## On the maximum shift of a host atom and density of states near the Fermi level of point defects in crystals that contain aluminium

Calculations with PBE in the unnamed plane-wave code yield the maximum shift of a host atom and density of states near the Fermi level of 8 point defects in crystals that contain aluminium, which the table collects.

```
crystal,crystal structure,defect,max. shift of a host atom (Å),DOS within 0.4 eV of the Fermi level (states/eV per atom)
AlFe3,Fm-3m,"Fe vacancy (next to 4 Al and 4 Fe), cell of 31 atoms",0.19,0.95
Ti2AlGa,Pmmm,"Al-on-Ti antisite, cell of 32 atoms",0.09,0.76
AlIr,P3m1,"Ir vacancy (site 2 of 4), −3% biaxial strain in the (0001) plane, cell of 31 atoms",0.13,0.54
TiTaAl4,Amm2,"Al vacancy (site 2 of 4), cell of 35 atoms",0.11,0.45
AlIn6,C2/m,"In interstitial, cell of 36 atoms",0.61,0.44
Al,P6_3/mmc,"N interstitial, cell of 49 atoms",0.15,0.39
Li3Al2Pd3,Pmm2,"O interstitial, cell of 33 atoms",0.27,0.36
VAl3,I4/mmm,"N interstitial, cell of 37 atoms",0.09,0.35
```

The maximum shift of a host atom does not follow the density of states near the Fermi level in any recognisable way within this table.